Mean nearest-neighbour distance and density of states near the Fermi level of films that contain silicon

For 11 films that contain silicon, the table gives the mean nearest-neighbour distance and density of states near the Fermi level as LDA calculations in CP2K yield them.

| crystal | crystal structure | film | mean nearest-neighbour distance (Å) | DOS within 0.2 eV of the Fermi level (states/eV per atom) |
|---|---|---|---|---|
| SiGe2C(11-20) | P3m1 | 7.1 Å | 2.02 | 0.08 |
| Si3Ge2C(11-20) | P3m1 | 7.2 Å | 2.11 | 0.20 |
| Si2Ge2SnC(010) | Imm2 | 5.8 Å | 2.20 | 0.34 |
| Ni3Si2Ge(001) | – | 8 Å, Ge at the surface | 2.26 | 0.41 |
| CoNiSi4(100) | P4/nmm | 5.6 Å | 2.27 | 0.45 |
| Si4C(100) | I-4m2 | 5.3 Å | 2.05 | 0.47 |
| Ti5Si3C2(010) | – | 9 Å, C at the surface | 2.11 | 0.50 |
| TiNiSi2(100) | Pmmn | 5.8 Å | 2.30 | 0.54 |
| SiSn2(110) | – | 12 Å, Si at the surface | 2.79 | 0.73 |
| VSi2(0001) | P6_222 | 8.4 Å | 2.45 | 0.94 |
| CoNi3Si2(010) | P2_1/m | 3.7 Å | 2.29 | 1.08 |

A larger mean nearest-neighbour distance usually goes with a higher density of states near the Fermi level, although the trend is not strict. Compare Si2Ge2SnC(010) with Si4C(100): the mean nearest-neighbour distance of Si2Ge2SnC(010), 2.20 Å, exceeds that of Si4C(100), 2.05 Å, yet the density of states near the Fermi level of Si2Ge2SnC(010), 0.34 states/eV per atom, is lower than the 0.47 states/eV per atom of Si4C(100). TiNiSi2(100) and CoNi3Si2(010) have nearly the same mean nearest-neighbour distance, 2.30 Å and 2.29 Å, but their density of states near the Fermi level differs clearly: 0.54 states/eV per atom against 1.08 states/eV per atom. Of all entries, SiSn2(110) shows the largest mean nearest-neighbour distance (2.79 Å), while SiGe2C(11-20) shows the smallest (2.02 Å).